Computed density and volume per atom for crystals that contain silver

Calculations with PBEsol, run in VASP, provide the density and volume per atom of the 13 crystals that contain silver below. The formula of each crystal fixes its mean atomic mass, so this column is not a calculated result.

```
crystal                    density (g/cm³)  mean atomic mass (u)  volume per atom (Å³)
MnAg2GeSe4 (I-42m)                   6.628                  82.4                20.643
Mg5Ag3 (Amm2)                        4.881                  55.6                18.928
SrAgAs (P6_3/mmc)                    6.200                  90.1                24.140
Cs3AgS (P6_3/mmc)                    3.470                 107.7                51.554
AlAgO3 (cubic perovskite)            5.032                  36.6                12.069
Ag2O (Pn-3m)                         7.396                  77.2                17.344
Ca3Ag8 (Im-3m)                       6.959                  89.4                21.326
AlAg12SiSb2 (Fmm2)                   9.488                  99.6                17.426
AlGaAg2Te4 (P3m1)                    5.613                 102.9                30.427
GaCu2Ag (F-43m)                      9.322                  76.2                13.568
AgAuTe4 (P2/c)                       8.393                 135.9                26.882
Cs2AgBiBr6 (P4/mmm)                  4.896                 106.2                36.023
CoCu4AgSn2 (R3m)                     9.552                  82.3                14.308
```

The table shows a tendency for the mean atomic mass to be higher when the volume per atom is larger. One exception involves Mg5Ag3 and CoCu4AgSn2. The volume per atom of Mg5Ag3 (18.928 Å³) exceeds that of CoCu4AgSn2 (14.308 Å³), while its mean atomic mass (55.6 u) is lower than that of CoCu4AgSn2 (82.3 u). At 51.554 Å³, the volume per atom of Cs3AgS is the largest in the table. The smallest volume per atom belongs to AlAgO3, with 12.069 Å³.